The table below lists Poisson's ratio, static permittivity and bulk modulus for 9 crystals of space group Imm2. All values are calculated, using PBEsol in VASP 6.6.1.

| crystal | Poisson's ratio | static relative permittivity | bulk modulus (GPa) |
|---|---|---|---|
| AlGa4AsP4 | 0.25 | 12.7 | 82.1 |
| Al2BAsP2 | 0.25 | 11.4 | 98.4 |
| Mg4H3F5 | 0.27 | 6.8 | 77.7 |
| Al2Ga2InP5 | 0.27 | 12.1 | 81.7 |
| In2B3N5 | 0.29 | 14.0 | 242.9 |
| Na5LiS3 | 0.29 | 8.3 | 30.5 |
| ZrHfTiSiO8 | 0.30 | 88.3 | 225.2 |
| Na3P2NO6 | 0.31 | 6.7 | 23.3 |
| Sc2AlN3 | 0.35 | 11.8 | 161.9 |

Bulk modulus and static permittivity tend to go together. Where the bulk modulus is higher, the static permittivity is usually higher too. It doesn't hold for every pair. Al2BAsP2 has a bulk modulus of 98.4 GPa and Al2Ga2InP5 one of 81.7 GPa. Still, the static permittivity of Al2BAsP2 (11.4) is lower than that of Al2Ga2InP5 (12.1). Another case is Sc2AlN3 against AlGa4AsP4. With 161.9 GPa against 82.1 GPa, Sc2AlN3 has the higher bulk modulus. Even so, its static permittivity is lower: 11.8 for Sc2AlN3 and 12.7 for AlGa4AsP4. The highest bulk modulus in the table belongs to In2B3N5 (242.9 GPa). The lowest belongs to Na3P2NO6 (23.3 GPa). The 4 crystals that contain phosphorus have a mean bulk modulus of 71.4 GPa. The others average 147.6 GPa.